## Results for crystals of space group Cmcm: Debye temperature and bulk modulus

The table below lists the Debye temperature and bulk modulus of 8 crystals of space group Cmcm, all of which were calculated with MACE-MPA-0 in MACE.

| crystal | elastic Debye temperature (K) | bulk modulus (GPa) |
|---|---|---|
| In3Sb2P | 179.29 | 41 |
| CsBaI3 | 95.13 | 11 |
| ThAl2Pt | 247.46 | 110 |
| BaCaTi2O6 | 625.96 | 172 |
| SrTi2PbO6 | 522.16 | 175 |
| CaCoSO | 352.28 | 76 |
| AlPtRu | 313.94 | 226 |
| ThRh | 184.01 | 116 |

Of all the entries, AlPtRu shows the highest bulk modulus, namely 226 GPa, and CsBaI3 the lowest, namely 11 GPa. On the whole, crystals with a higher bulk modulus also tend to have a higher Debye temperature, although the trend is not without exceptions. This tendency does not hold everywhere. AlPtRu has a higher bulk modulus than BaCaTi2O6 (226 GPa against 172 GPa), yet its Debye temperature of 313.94 K is lower than the 625.96 K of BaCaTi2O6. Calculations of this kind do not show whether all of these crystals can actually be made, and some of them exist only on paper.